The table below lists mean nearest-neighbour distance, minimum optical phonon frequency and formation energy for 10 crystals of space group P-4m2, all calculated with PET-OMat-S in UPET.

```
crystal     mean nearest-neighbour distance (Å)  min. optical phonon at Γ (cm⁻¹)  formation energy (eV/atom)
VGeSnC                                    2.229                            34.36                       0.552
MnTlCuN2                                  2.166                           −35.68                       0.259
BSbP2                                     2.202                            26.75                       0.167
GaSbP2                                    2.480                            59.28                       0.124
In4SbP2N                                  2.493                            38.26                       0.006
Fe2Pd3Pt3                                 2.752                            80.88                      −0.166
MnFeNi3Pt3                                2.598                            89.30                      −0.243
ZnPbS2                                    2.517                            57.44                      −0.497
Cd2SeS                                    2.609                            48.63                      −0.631
LiNd2AgAs4                                2.813                          −110.47                      −0.909
```

The formation energy runs from −0.909 eV/atom for LiNd2AgAs4 up to 0.552 eV/atom for VGeSnC. As a rule, crystals with a higher formation energy here have a smaller mean nearest-neighbour distance, though not every pair follows it. The tendency does not hold for Fe2Pd3Pt3 compared with ZnPbS2. Although the formation energy of Fe2Pd3Pt3 is higher, at −0.166 eV/atom against −0.497 eV/atom, its mean nearest-neighbour distance of 2.752 Å is larger than the 2.517 Å of ZnPbS2.

Whenever you see a negative value among the phonon frequencies here, read it as an imaginary frequency. That is the sign that the structure is unstable in this form.